### Results for crystals of four elements: transverse speed of sound, longitudinal speed of sound and formation energy

For 16 crystals of four elements, transverse speed of sound, longitudinal speed of sound and formation energy were calculated with PET-MAD-S 1.6 using UPET. The results are given below.

<table>
<tr><th>crystal</th><th>structure</th><th>transverse speed of sound (km/s)</th><th>longitudinal speed of sound (km/s)</th><th>formation energy (eV/atom)</th></tr>
<tr><td>ZnHg3Te2Se2</td><td>Pm</td><td>1.433</td><td>2.94</td><td>-0.3179</td></tr>
<tr><td>HgSnPN</td><td>P3m1</td><td>1.888</td><td>3.82</td><td>0.4505</td></tr>
<tr><td>AlGaIn4Sb6</td><td>P3m1</td><td>2.043</td><td>3.73</td><td>-0.2149</td></tr>
<tr><td>In10Sb3As6P</td><td>P1</td><td>2.067</td><td>3.89</td><td>-0.3190</td></tr>
<tr><td>GaIn3Sb2As2</td><td>Pmm2</td><td>2.099</td><td>3.85</td><td>-0.2793</td></tr>
<tr><td>Cd2SnPbP4</td><td>I-4</td><td>2.162</td><td>4.17</td><td>-0.0832</td></tr>
<tr><td>SrCa3Hg2Sn2</td><td>P-4m2</td><td>2.415</td><td>3.81</td><td>-0.7372</td></tr>
<tr><td>ScZr5VTe2</td><td>Amm2</td><td>2.588</td><td>4.81</td><td>-0.5188</td></tr>
<tr><td>HfWSiC</td><td>R3m</td><td>2.752</td><td>5.18</td><td>-0.3847</td></tr>
<tr><td>Ga3AsPN</td><td>P3m1</td><td>3.115</td><td>5.58</td><td>-0.2632</td></tr>
<tr><td>AlGa2As2P</td><td>P3m1</td><td>3.118</td><td>5.37</td><td>-0.5308</td></tr>
<tr><td>ZrHf2TiN4</td><td>Pmm2</td><td>3.647</td><td>6.29</td><td>-1.9327</td></tr>
<tr><td>Hf2TiCN2</td><td>Pm</td><td>3.841</td><td>6.38</td><td>-1.7015</td></tr>
<tr><td>ZrTiTa4Si12</td><td>P2</td><td>4.134</td><td>6.56</td><td>-0.4819</td></tr>
<tr><td>Ti2WMoC4</td><td>C2/m</td><td>4.156</td><td>7.31</td><td>-0.5392</td></tr>
<tr><td>Y2ScInN4</td><td>P2/m</td><td>4.170</td><td>7.11</td><td>-1.5284</td></tr>
</table>

Of all entries, HgSnPN shows the highest formation energy (0.4505 eV/atom) and ZrHf2TiN4 the lowest (-1.9327 eV/atom). Where the formation energy is higher, the transverse speed of sound is usually lower. Compared with ZnHg3Te2Se2, Cd2SnPbP4 has a higher formation energy (-0.0832 eV/atom against -0.3179 eV/atom) but a higher transverse speed of sound (2.162 km/s against 1.433 km/s), contrary to the tendency. The 3 crystals that contain hafnium have a mean formation energy of -1.3396 eV/atom. For the others the mean is -0.4126 eV/atom.